Calculated minimum direct gaps for crystals of space group Fm-3m

Below you'll find 9 crystals of space group Fm-3m with their minimum direct gaps. These are calculated values. The method was LDA, run in GPAW. I took structures that had already been relaxed with r2SCAN. Unlike the other columns, the mean atomic mass is fixed by the formula.

```
crystal	mean atomic mass (u)	minimum direct gap (eV)
K3ScCl6	37.5	3.9
K3InCl6	44.5	3.4
K3BiCl6	53.9	3.8
Cs2LiYCl6	57.4	4.7
K2AgBiCl6	60.8	2.6
Rb2AgBiCl6	70.0	2.6
Cs2AgBiCl6	79.5	2.6
LaTaPb2O6	83.0	1.5
Tl2AgBiCl6	93.8	2.0
```

Crystals with a larger minimum direct gap mostly have a lower mean atomic mass. It is a tendency, not a strict rule. Cs2LiYCl6 is one case that doesn't fit. Its minimum direct gap of 4.7 eV is larger than the 3.4 eV of K3InCl6. Its mean atomic mass of 57.4 u is higher than the 44.5 u of K3InCl6.